**Densities of states near the Fermi level across crystals that contain nickel**

I ran r2SCAN calculations in VASP for 11 crystals that contain nickel. The table gives their densities of states near the Fermi level. The structures were not relaxed with the method used here. That step was done with PBEsol. Unlike the other columns, the mean atomic mass is fixed by the formula.

```
crystal            mean atomic mass (u)  DOS within 0.2 eV of the Fermi level (states/eV per atom)
CoNiPt4Ru2 (R-3m)                   138                                                      1.100
La2Ni3 (Cmce)                        91                                                      0.812
Ni4AgAuSn2 (R3m)                     97                                                      0.554
Ni2CuSn (Ama2)                       75                                                      0.553
In2Ni2Cu (P3m1)                      82                                                      0.547
ZrNi2Si2 (I4/mmm)                    53                                                      0.544
HfNi2Si2 (I4/mmm)                    70                                                      0.484
NiPtTe2 (R3m)                       127                                                      0.474
Al2NiAg (R3m)                        55                                                      0.416
Al3NiCu (I4mm)                       41                                                      0.376
NiPdSi4 (R-3m)                       46                                                      0.314
```

CoNiPt4Ru2 comes out with the highest density of states near the Fermi level, 1.100 states/eV per atom. At the other end is NiPdSi4, with 0.314 states/eV per atom. Crystals with a higher density of states near the Fermi level mostly have a higher mean atomic mass as well. It is a tendency, not a strict rule. Compare Ni2CuSn with NiPtTe2. Ni2CuSn has the higher density of states near the Fermi level of the two, 0.553 states/eV per atom against 0.474 states/eV per atom. Its mean atomic mass is still lower, 75 u against 127 u. Ni4AgAuSn2 and ZrNi2Si2 have nearly the same density of states near the Fermi level, 0.554 states/eV per atom and 0.544 states/eV per atom. Their mean atomic mass differs clearly, 97 u against 53 u.